## Table of work function and density of states near the Fermi level for films with (010) faces

For 9 films with (010) faces, the work function and density of states near the Fermi level given here come from PBEsol calculations run in GPAW. Structures used here come from an earlier relaxation with PBE.

```
crystal          crystal structure                     film  work function (eV)  DOS within 0.2 eV of the Fermi level (states/eV per atom)
HfTa2V2C5(010)                Imm2                    6.6 Å                 3.8                                                       0.42
Ti5Si8Ge2(010)                   –  10 Å, Ge at the surface                 4.6                                                       0.52
TiSi2(010)                       –  10 Å, Si at the surface                 4.7                                                       0.54
PdPt4Si2Ge(010)                  –  12 Å, Pd at the surface                 4.9                                                       0.33
HfTaSi(010)                   Amm2                    7.1 Å                 4.6                                                       0.85
TiSi(010)                     Pnma                    5.5 Å                 4.2                                                       0.61
TaAl(010)                     Cmmm                   10.5 Å                 4.2                                                       0.61
Al3Ni(010)                    Pnma                   11.1 Å                 3.9                                                       0.36
InCuTe2(010)                  C2/m                    8.3 Å                 4.8                                                       0.54
```

Knowing the work function of a crystal here says little about its density of states near the Fermi level. HfTaSi(010) has the highest density of states near the Fermi level in the table (0.85 states/eV per atom), and PdPt4Si2Ge(010) has the lowest density of states near the Fermi level (0.33 states/eV per atom). The mean density of states near the Fermi level is 0.63 states/eV per atom for the 3 crystals that contain tantalum and 0.48 states/eV per atom for all others.